## Calculated formation energy, volume per atom, lattice parameter c and density for crystals of space group I4_1md that contain oxygen

Below are the formation energy, volume per atom, lattice parameter c and density of 11 crystals of space group I4_1md that contain oxygen, all calculated with LDA using SIESTA.

\begin{tabular}{lrrrr}
\hline
crystal & formation energy (eV/atom) & volume per atom (Å³) & c (Å) & density (g/cm³) \\
\hline
SiGeO4 & -2.5989 & 8.516 & 5.594 & 5.353 \\
VSiO4 & -3.0175 & 8.553 & 5.664 & 4.628 \\
TiSiO4 & -3.3484 & 8.884 & 5.691 & 4.360 \\
SnSiO4 & -2.4748 & 9.916 & 5.937 & 5.883 \\
AlIrO4 & -2.1491 & 9.491 & 5.937 & 8.258 \\
HfSiO4 & -3.3785 & 9.914 & 5.946 & 7.553 \\
WSiO4 & -2.6436 & 9.225 & 5.985 & 8.277 \\
HfVO4 & -3.3370 & 10.726 & 6.024 & 7.571 \\
HfTiO4 & -3.7354 & 11.077 & 6.115 & 7.254 \\
GaIrO4 & -1.5951 & 10.086 & 6.140 & 8.944 \\
IrRuO4 & -1.4646 & 10.155 & 6.229 & 9.737 \\
\hline
\end{tabular}

Crystals with a larger lattice parameter c mostly have a larger volume per atom as well. An exception to this is WSiO4. Its lattice parameter c (5.985 Å) is larger than that of SnSiO4 (5.937 Å), yet its volume per atom (9.225 Å³) is smaller than the 9.916 Å³ of SnSiO4. Comparing GaIrO4 with HfVO4 gives another exception, since for GaIrO4 a larger lattice parameter c (6.140 Å against 6.024 Å) comes together with a volume per atom that is smaller (10.086 Å³ against 10.726 Å³). Of the crystals in the table, IrRuO4 has the largest lattice parameter c, at 6.229 Å, and SiGeO4 has the smallest lattice parameter c, at 5.594 Å. The 6 crystals that contain silicon have a mean lattice parameter c of 5.803 Å, the others a mean of 6.089 Å. The volumes calculated with LDA tend to be slightly smaller than measured, so the densities are slightly overestimated.